## Band gap and volume per atom for a set of crystals that contain oxygen

We report the band gap and volume per atom of 10 crystals that contain oxygen, calculated at the LAK level with VASP 6.6.1. We list the mean atomic mass for reference. It follows from the formula.

| crystal | structure | band gap (eV) | volume per atom (Å³) | mean atomic mass (u) |
|---|---|---|---|---|
| ZrSiO4 | P-42_1m | 3.27 | 10.3 | 30.6 |
| BaSrZrTiO6 | F-43m | 2.94 | 13.7 | 46.0 |
| Sr2CuWO6 | I4/m | 0.62 | 12.8 | 51.9 |
| BaSrTa2O6 | P4/mmm | 0.00 | 13.8 | 68.3 |
| Ba2ScNbO6 | Fm-3m | 3.21 | 14.5 | 50.9 |
| CrReO6 | P4/mmm | 0.00 | 12.8 | 41.8 |
| Ba2SrPbO | P4/mmm | 0.00 | 33.3 | 117.1 |
| RbKSn8P6O24 | R3 | 3.98 | 17.7 | 41.1 |
| GeO2 | Pbcn | 2.96 | 9.3 | 34.9 |
| CoNiO2 | R-3m | 0.00 | 10.0 | 37.4 |

Crystals with a higher mean atomic mass tend to have a larger volume per atom as well. Compare Sr2CuWO6 and RbKSn8P6O24: the mean atomic mass is higher for Sr2CuWO6 (51.9 u against 41.1 u), while the volume per atom of Sr2CuWO6 is smaller (12.8 Å³ against 17.7 Å³). The volume per atom is largest for Ba2SrPbO (33.3 Å³) and smallest for GeO2 (9.3 Å³).